## Results on mean nearest-neighbour distance and energy above the bulk for sheets that contain tellurium

The table below lists the mean nearest-neighbour distance and energy above the bulk of 10 sheets that contain tellurium, as calculated with SevenNet-l3i5+D3(BJ) in SevenNet.

\begin{tabular}{lrrr}
\hline
crystal & form & mean nearest-neighbour distance (Å) & energy above the bulk (J/m²) \\
\hline
In2TeSe & 2 layers & 2.761 & 0.26 \\
Ga6TeSe5 & 2 layers & 2.478 & 0.30 \\
GaTe & single layer & 2.561 & 0.32 \\
In6Te3Se2S & 2 layers & 2.716 & 0.41 \\
BiSb3Te2Se4 & 2 layers & 2.855 & 0.41 \\
BiSbTe2Se & 3 layers & 3.013 & 0.42 \\
Bi2Sb2Te3Se3 & 2 layers & 2.917 & 0.44 \\
Bi2Te2S & 2 layers & 2.973 & 0.44 \\
Bi5SbTe9 & single layer & 3.065 & 0.45 \\
Sb2TeSe2 & 3 layers & 2.907 & 0.46 \\
\hline
\end{tabular}

The highest energy above the bulk in the table belongs to Sb2TeSe2 (0.46 J/m²), the lowest to In2TeSe (0.26 J/m²). The table shows a tendency for energy above the bulk and mean nearest-neighbour distance to increase together, though not without exceptions. One departure from the trend concerns Sb2TeSe2 and BiSbTe2Se. With an energy above the bulk of 0.46 J/m², Sb2TeSe2 lies above BiSbTe2Se at 0.42 J/m², but its mean nearest-neighbour distance, 2.907 Å, is smaller than that of BiSbTe2Se, 3.013 Å.